Table of elastic constant C44, Poisson's ratio and elastic constant C33 for crystals that contain selenium

The table below gives the elastic constant C44, Poisson's ratio and elastic constant C33 of 6 crystals that contain selenium, calculated with SG4 in VASP 6.6.1.

```
crystal,structure,C44 (GPa),Poisson's ratio,C33 (GPa)
Ga3CuP2Se2,P-4m2,48.49,0.29,112.0
InCu2BSe4,I-4,38.28,0.33,107.2
Ba2HfSe2S2,I4/mmm,18.98,0.28,105.4
GaHgSbSe,R3m,20.01,0.31,99.5
ScCuSe2,I-42d,4.45,0.46,78.4
Ga2TeSe2,I4_1md,17.53,0.21,39.3
```

At 112.0 GPa, the elastic constant C33 of Ga3CuP2Se2 is the highest in the table. The elastic constant C33 of Ga2TeSe2, at 39.3 GPa, is the lowest. The elastic constants C33 and elastic constants C44 broadly rise together: crystals with a higher elastic constant C33 mostly show a higher elastic constant C44.

The tendency does not hold for Ba2HfSe2S2 and GaHgSbSe. Here the crystal with the higher elastic constant C33, Ba2HfSe2S2 (105.4 GPa against 99.5 GPa), has the lower elastic constant C44 (18.98 GPa against 20.01 GPa). The elastic constant C33 of InCu2BSe4, 107.2 GPa, is close to that of Ba2HfSe2S2, 105.4 GPa. Their elastic constants C44, however, are 38.28 GPa and 18.98 GPa.